## Maximum atomic spin moment and work function for films with (001) faces

Listed: 10 films with (001) faces, with their maximum atomic spin moment and work function from PBE calculations in VASP 6.6.1. Before these calculations, the structures had been relaxed with PBEsol.

| crystal | crystal structure | film | max. spin moment of an atom (μB) | work function (eV) |
|---|---|---|---|---|
| CoPtRh2(001) | – | 8 Å, Pt at the surface | 1.88 | 5.195 |
| CrMoSi2(001) | P2_1 | 14.1 Å | 1.43 | 4.115 |
| FeCo(001) | – | 8 Å, Fe at the surface | 2.82 | 4.872 |
| MnTe2(001) | Pa-3 | 6.3 Å | 3.21 | 4.326 |
| Co(001) | fcc | 5.2 Å | 1.86 | 4.711 |
| FeSi(001) | P2_13 | 8.8 Å | 1.64 | 4.469 |
| Ni(001) | fcc | 15.6 Å | 0.73 | 4.938 |
| MnSi(001) | P2_13 | 9.0 Å | 2.72 | 4.253 |
| MnAu2(001) | I4/mmm | 17.2 Å | 3.88 | 4.843 |
| Fe(001) | bcc | 7.2 Å | 2.89 | 3.896 |

The maximum atomic spin moment does not follow the work function in any clear way. Average maximum atomic spin moment of the 3 crystals that contain manganese: 3.27 μB. Of the others: 1.89 μB.